## Surface energy and mean nearest-neighbour distance of films with (111) faces, calculated values

This entry collects the surface energy and mean nearest-neighbour distance of 9 films with (111) faces. The values are results of SevenNet-0 calculations performed with SevenNet 0.13.0.

```
crystal     crystal structure    film  surface energy (J/m²)  mean nearest-neighbour distance (Å)
LaPd3(111)         Cu3Au type   9.6 Å                  0.921                                 2.89
Ru(111)                   fcc  10.9 Å                  2.961                                 2.66
Mg2Sn(111)       antifluorite  15.7 Å                  0.486                                 2.91
W(111)                    bcc  16.4 Å                  4.419                                 2.61
Mg3Pd(111)         Cu3Au type  12.0 Å                  0.676                                 2.84
In2Pt(111)       antifluorite   7.5 Å                  0.533                                 2.79
Ir(111)                   fcc  19.9 Å                  2.027                                 2.70
Fe3Pt(111)         Cu3Au type   6.5 Å                  1.356                                 2.49
Co3Pt(111)         Cu3Au type   6.2 Å                  1.713                                 2.52
```

At the upper end of the range in mean nearest-neighbour distance stands Mg2Sn(111), with 2.91 Å. At the lower end stands Fe3Pt(111), with 2.49 Å. The surface energy generally decreases as the mean nearest-neighbour distance increases. Where the mean nearest-neighbour distance is larger, the surface energy is for the most part lower. The tendency does not hold for Ru(111) and Fe3Pt(111). With a mean nearest-neighbour distance of 2.66 Å, Ru(111) lies above Fe3Pt(111) at 2.49 Å, yet the surface energy of Ru(111) is higher, with 2.961 J/m² against 1.356 J/m².